### The density and mean nearest-neighbour distance of crystals that contain tellurium

This table collects 15 crystals that contain tellurium together with their density and mean nearest-neighbour distance. The values come from calculations with PET-MAD-S 1.6+D3(BJ), run in UPET 0.3.1. Unlike the other columns, the mean atomic mass is not calculated from the crystal structure but from the formula alone.

```
crystal                density (g/cm³)  mean atomic mass (u)  mean nearest-neighbour distance (Å)
GeTeO4 (Cmmm)                     6.18                  44.0                                 1.95
Ga4TeSe3 (P-3m1)                  5.17                  80.4                                 2.47
ZnCdTeSe (Pm)                     5.69                  96.1                                 2.55
AlGa2In9Te3Se9 (P31m)             5.39                  95.6                                 2.63
GeBiTe3 (P-31m)                   6.63                 132.9                                 2.67
GaSbTeSe2 (R3m)                   6.07                  95.4                                 2.76
BaAl2Te4 (I422)                   4.78                 100.2                                 2.77
MgAg2SnTe4 (I-42m)                5.47                 108.6                                 2.77
MgTe (R3m)                        3.81                  76.0                                 2.78
In2Sb2Te3Se3 (Cm)                 6.31                 109.3                                 2.79
BiSbTeS2 (R3m)                    6.25                 104.5                                 2.79
Cd4HgTe5 (Imm2)                   6.19                 128.8                                 2.82
Hg3PbTe4 (P-43m)                  7.23                 164.9                                 2.88
Y4As2Te3 (P-6m2)                  5.15                  98.7                                 2.98
CaTe (rock salt)                  4.37                  83.8                                 3.17
```

The density runs from 3.81 g/cm³ for MgTe up to 7.23 g/cm³ for Hg3PbTe4. As a general tendency, the density is higher where the mean atomic mass is higher. Here is one case that does not fit: the mean atomic mass is 100.2 u for BaAl2Te4 and 44.0 u for GeTeO4, while the density is 4.78 g/cm³ for BaAl2Te4 and 6.18 g/cm³ for GeTeO4, so BaAl2Te4 has the lower density of the two. Each atom in BaAl2Te4 takes up 34.8 Å³, while each atom in GeTeO4 takes up 11.8 Å³. This difference in volume is why BaAl2Te4 is less dense, even with its heavier atoms.